## Computed band gaps for a set of crystals that contain yttrium

Calculated values (BLYP, VASP) of the band gaps are tabulated for 13 crystals that contain yttrium. The calculations used structures previously relaxed with PBEsol. The column of mean atomic mass was obtained from the formula alone.

| crystal | structure | band gap (eV) | mean atomic mass (u) |
|---|---|---|---|
| YAlN2 | R-3m | 0.90 | 36 |
| Ca2YTaF12 | C222 | 4.56 | 36 |
| YSc5InN7 | Cm | 0.53 | 38 |
| Y3AlO6 | R3 | 4.85 | 39 |
| KYNiO3 | Imm2 | 0.34 | 39 |
| KYCoO3 | Imm2 | 0.00 | 39 |
| YNbO4 | P2/c | 3.43 | 41 |
| Sr2YTaF12 | C222 | 4.61 | 42 |
| KYPdO3 | Imm2 | 0.91 | 47 |
| Ba2YTaF12 | C222 | 4.80 | 48 |
| LuYZr2O7 | Imma | 2.70 | 51 |
| YTaPb2F12 | C222 | 4.37 | 57 |
| YCuSe2 | P2_1/c | 0.95 | 78 |

The largest band gap in the table is found for Y3AlO6 (4.85 eV), the smallest for KYCoO3 (0.00 eV). In this set, the mean atomic mass and the band gap appear unrelated. Ca2YTaF12 4.56 eV, Sr2YTaF12 4.61 eV, Ba2YTaF12 4.80 eV: one element moves down its group of the periodic table, and the band gap increases each time.